Crystals that contain selenium: shear modulus, mean nearest-neighbour distance and Poisson's ratio

Here are shear modulus, mean nearest-neighbour distance and Poisson's ratio for 12 crystals that contain selenium. The calculations used PET-OMAD-S+D3(BJ) and were carried out in UPET. Unlike the other columns, the mean atomic mass needs no calculation. It is fixed by the formula.

```
crystal,shear modulus (GPa),mean atomic mass (u),mean nearest-neighbour distance (Å),Poisson's ratio
ZrHfSi2Se2 (Imma),85.01,80.6,2.63,0.23
W3MoSe2S6 (Cm),52.67,83.1,2.41,0.23
Zn2BeSeS2 (I-4m2),36.99,47.1,2.23,0.30
Mg2SiSe4 (spinel),35.54,56.1,2.39,0.27
Sr4SeS3 (Pm-3m),33.26,65.7,2.98,0.25
Sr4Se3S (Pm-3m),30.12,77.4,3.03,0.25
Zn6Se5S (Cm),28.79,68.3,2.37,0.32
ZnCu2SnSe2S2 (P1),25.07,66.7,2.30,0.35
Al2SeS (P6_3mc),21.97,41.2,2.37,0.26
GeSnBi4Se8 (Cm),21.25,118.5,2.80,0.28
MgZnSe2 (P6_3mc),18.08,61.9,2.45,0.36
ZnCd2Se3 (Imm2),17.75,87.9,2.48,0.36
```

The 5 crystals that contain zinc have a mean Poisson's ratio of 0.34. The others have a mean of 0.25. Crystals with a higher Poisson's ratio mostly have a lower shear modulus. Zn2BeSeS2 and Sr4Se3S are one exception to this. The Poisson's ratio of Zn2BeSeS2 is higher (0.30 against 0.25). Its shear modulus is higher (36.99 GPa against 30.12 GPa).